This table holds calculated band gap and ionisation energy for 11 films with (110) faces. The method is PBE+D3(BJ), and the program is GPAW 26.7.0. The geometries come from an earlier relaxation with PBEsol.

| crystal | crystal structure | film | band gap (eV) | ionisation energy (eV) |
|---|---|---|---|---|
| K2SiF6(110) | Fm-3m | 11.5 Å | 6.89 | 8.3 |
| SiCO4(110) | C222_1 | 13.3 Å | 2.87 | 8.1 |
| ZnBeO2(110) | I-42d | 9.0 Å | 2.78 | 6.3 |
| ZnS(110) | zinc blende | 3.8 Å | 3.11 | 6.1 |
| ZnSe(110) | – | 12 Å, Se at the surface | 1.79 | 5.6 |
| MgCdTe2(110) | I-42d | 9.1 Å | 2.03 | 5.6 |
| CsCl(110) | CsCl type | 17.2 Å | 4.50 | 5.4 |
| GaP(110) | zinc blende | 7.7 Å | 1.27 | 5.3 |
| MgSiN2(110) | I-42d | 9.8 Å | 2.66 | 5.3 |
| AlSb(110) | zinc blende | 8.7 Å | 0.74 | 4.7 |
| GaSb(110) | zinc blende | 17.3 Å | 0.45 | 4.5 |

Crystals with a higher ionisation energy mostly have a larger band gap as well. Against this tendency, the ionisation energy of ZnBeO2(110) exceeds that of CsCl(110) (6.3 eV against 5.4 eV), while its band gap is smaller: 2.78 eV against 4.50 eV. The highest ionisation energy belongs to K2SiF6(110) (8.3 eV), the lowest to GaSb(110) (4.5 eV). Averaged over the 3 crystals that contain silicon, the ionisation energy is 7.2 eV. Over the remaining crystals it is 5.4 eV.